## Band gaps of crystals of space group R3m that contain antimony

SIESTA 5.4.2 calculations with PW91 gave the band gaps of the 6 crystals of space group R3m that contain antimony tabulated below. All calculations use structures relaxed earlier with PBE. The mean atomic mass is not calculated but follows from the formula.

| crystal | mean atomic mass (u) | band gap (eV) |
|---|---|---|
| Tl3SbTe3 | 159.7 | 0.568 |
| Al2SbAs | 62.7 | 0.473 |
| Al2SbP | 51.7 | 0.424 |
| CdSnBiSb | 140.5 | 0.000 |
| AlInSbAs | 84.6 | 0.000 |
| Mn2CoNiSb2 | 78.5 | 0.000 |

The band gap shows no clear dependence on the mean atomic mass in these data.